Take 12 crystals of three elements. Their density of states near the Fermi level and volume per atom were worked out with WC in GPAW 26.7.0, and that is what the table shows. The mean atomic mass isn't a result of the calculations. It follows directly from the formula.

| crystal | structure | DOS within 0.2 eV of the Fermi level (states/eV per atom) | mean atomic mass (u) | volume per atom (Å³) |
|---|---|---|---|---|
| In4Ni3Ag | Im-3m | 0.38 | 93 | 16.03 |
| LiInSn | half-Heusler | 0.43 | 80 | 22.38 |
| Lu2Pd2Pb | P4/mbm | 0.54 | 154 | 20.93 |
| Sc2Pd2Pb | P4/mbm | 0.58 | 102 | 19.09 |
| MgZnNi2 | Heusler | 0.58 | 52 | 12.38 |
| Ti2AlW | P4/mmm | 0.61 | 77 | 15.81 |
| LiSc2Rh | Heusler | 0.63 | 50 | 17.16 |
| NbCo2Ni | P4/mmm | 0.66 | 67 | 11.76 |
| MnNi2Sn | Heusler | 0.67 | 73 | 13.29 |
| Fe6SiSn | R-3m | 0.75 | 60 | 11.88 |
| AlFe2Si | Heusler | 0.78 | 42 | 10.84 |
| VNiSi | half-Heusler | 1.33 | 46 | 13.39 |

If you run down the column, VNiSi has the highest density of states near the Fermi level at 1.33 states/eV per atom, and In4Ni3Ag has the lowest at 0.38 states/eV per atom. Looking across the table, a higher density of states near the Fermi level tends to come with a lower mean atomic mass. The tendency does not hold for every pair. MnNi2Sn has the higher density of states near the Fermi level (0.67 states/eV per atom against 0.58 states/eV per atom for MgZnNi2), yet its mean atomic mass of 73 u is higher than that of MgZnNi2, at 52 u. Likewise, if you compare Lu2Pd2Pb with In4Ni3Ag, you find that the density of states near the Fermi level of Lu2Pd2Pb is higher, at 0.54 states/eV per atom versus 0.38 states/eV per atom, but the mean atomic mass of Lu2Pd2Pb (154 u) is higher than that of In4Ni3Ag (93 u).